### Calculated net spin moments per atom for crystals that contain rhodium

We run LDA calculations in Quantum ESPRESSO on 9 crystals that contain rhodium and collect their net spin moments per atom in the table below. The structures we start from come out of an earlier relaxation with PBE, not with the method used here. We don't compute the mean atomic mass. It follows directly from the chemical formula.

| crystal | structure | mean atomic mass (u) | net moment per atom (μB) |
|---|---|---|---|
| Co2PtRh | R-3m | 104.0 | 1.159 |
| Co2RhIr | R-3m | 103.2 | 0.972 |
| NiCuRh | P3m1 | 75.0 | 0.356 |
| Co2Rh | P-6m2 | 73.6 | 1.341 |
| Co2Rh | Immm | 73.6 | 1.397 |
| Sc2FeCoRh2 | C2/m | 68.4 | 0.488 |
| ScFeRh | Imma | 67.9 | 0.666 |
| Fe3Co2Rh | Pmma | 64.7 | 2.186 |
| Cu3RhN | Pm-3m | 61.5 | 0.000 |

Of all these crystals, Cu3RhN shows the smallest net spin moment per atom at 0.000 μB, while Fe3Co2Rh reaches 2.186 μB, the largest net spin moment per atom here. Knowing the net spin moment per atom of a crystal here tells us little about its mean atomic mass. The 6 crystals that contain cobalt have a mean net spin moment per atom of 1.257 μB, and the others have one of 0.341 μB.